Maximum zone-centre phonon frequency without LO shift and band gap for a set of crystals of space group C2/m

We have now completed PBEsol calculations in Quantum ESPRESSO for 6 crystals of space group C2/m, and the table below gives the resulting maximum zone-centre phonon frequency without LO shift and band gap for each of them.

```
crystal,"max. phonon at Γ, no LO shift (cm⁻¹)",band gap (eV)
Y2C3N6,2127.93,2.4
Si,532.44,0.2
Sc2Ti2O7,873.51,3.7
K2BrCl,151.10,4.6
V2ZnO6,916.43,2.2
YSc2In3N6,551.96,0.3
```

Of all the entries, Y2C3N6 shows the highest maximum zone-centre phonon frequency without LO shift, namely 2127.93 cm⁻¹, and K2BrCl the lowest, namely 151.10 cm⁻¹. The band gap and the maximum zone-centre phonon frequency without LO shift do not appear to be connected in any clear way for these crystals.